**A table of silver-doped crystals with their distance to the site's neighbours and change in volume per atom**

For 15 silver-doped crystals, the distance to the site's neighbours and change in volume per atom were calculated with r2SCAN, using GPAW, and are collected in the table that follows.

```
crystal    crystal structure                      defect  mean distance to neighbours (Å)  change in volume (%)
Mg2Ge           antifluorite  Ag-doped, cell of 24 atoms                           2.7845                −0.452
LiBr                wurtzite  Ag-doped, cell of 36 atoms                           2.7030                 1.123
MgAl2C2                P-3m1  Ag-doped, cell of 45 atoms                           2.6926                 0.976
LiAl2Pd              Heusler  Ag-doped, cell of 32 atoms                           2.6755                 1.127
GaIr               CsCl type  Ag-doped, cell of 32 atoms                           2.6481                 0.746
Cu                       fcc  Ag-doped, cell of 27 atoms                           2.5976                 1.982
Co                       fcc  Ag-doped, cell of 27 atoms                           2.5679                 2.094
SrAuSi3                 I4mm  Ag-doped, cell of 25 atoms                           2.5621                 0.294
SiGe3Sn4                P3m1  Ag-doped, cell of 32 atoms                           2.5162                −1.052
CuAsS                   Pnma  Ag-doped, cell of 24 atoms                           2.5117                 2.421
HfTiB4                P6/mmm  Ag-doped, cell of 24 atoms                           2.4762                 2.773
SiC                   P6_3mc  Ag-doped, cell of 32 atoms                           2.1365                 2.561
Si3SnO8                 Cmmm  Ag-doped, cell of 24 atoms                           2.0297                 7.520
Si3GeO8                 Cmmm  Ag-doped, cell of 24 atoms                           1.9988                 5.713
Na2LiAlH6              Fm-3m  Ag-doped, cell of 40 atoms                           1.9574                 3.247
```

Of the crystals in the table, Ag-doped Mg2Ge has the largest distance to the site's neighbours, at 2.7845 Å, and Ag-doped Na2LiAlH6 the smallest, at 1.9574 Å. On the whole, crystals with a larger change in volume per atom have a smaller distance to the site's neighbours. Consider, as a counterexample, Ag-doped LiBr and Ag-doped SiGe3Sn4. The change in volume per atom is 1.123 % for Ag-doped LiBr and −1.052 % for Ag-doped SiGe3Sn4, whereas the distance to the site's neighbours is 2.7030 Å and 2.5162 Å, so the distance to the site's neighbours of Ag-doped LiBr is larger despite its larger change in volume per atom. A second exception is found in Ag-doped LiAl2Pd and Ag-doped SrAuSi3: Ag-doped LiAl2Pd has the larger change in volume per atom (1.127 % against 0.294 %), yet its distance to the site's neighbours of 2.6755 Å is larger than that of Ag-doped SrAuSi3, which is 2.5621 Å. Grouping the table, we obtain a mean distance to the site's neighbours of 2.2487 Å for the 5 crystals that contain silicon and of 2.5614 Å for all others.